## Comparison of formation energy, mean nearest-neighbour distance and density across crystals of space group P-3m1

Calculations with PBE in Quantum ESPRESSO gave the formation energy, mean nearest-neighbour distance and density of the 9 crystals of space group P-3m1 shown below. Mean atomic masses are taken from the formulas, not from the calculations.

```
crystal,formation energy (eV/atom),mean nearest-neighbour distance (Å),density (g/cm³),mean atomic mass (u)
Y2GaH9,-0.05,1.8964,2.2,21.38
CsLi3O2,-1.42,2.0632,2.3,30.95
Mg3SeO2,-1.88,2.3068,3.9,30.65
Cs2TiWCl6,-1.33,2.7219,4.2,71.02
Cs2NaPb3I9,-1.03,3.3988,4.4,136.83
Al2Ni,-0.30,2.4799,4.5,37.55
CaZn2As2,-0.66,2.6375,5.0,64.14
Co3Ni2Cu,0.01,2.4837,9.0,59.62
Hf2MoN3,-1.19,2.2222,12.2,82.49
```

At the two ends of the range in mean nearest-neighbour distance stand Cs2NaPb3I9, with 3.3988 Å, and Y2GaH9, with 1.8964 Å. Crystals with a higher mean atomic mass tend to have a larger mean nearest-neighbour distance as well. Compare Hf2MoN3 and Co3Ni2Cu. The mean atomic mass is higher for Hf2MoN3 (82.49 u) than for Co3Ni2Cu (59.62 u), while the mean nearest-neighbour distance is smaller for Hf2MoN3 (2.2222 Å) than for Co3Ni2Cu (2.4837 Å). PBE usually gives volumes slightly larger than measured, and so densities slightly too low.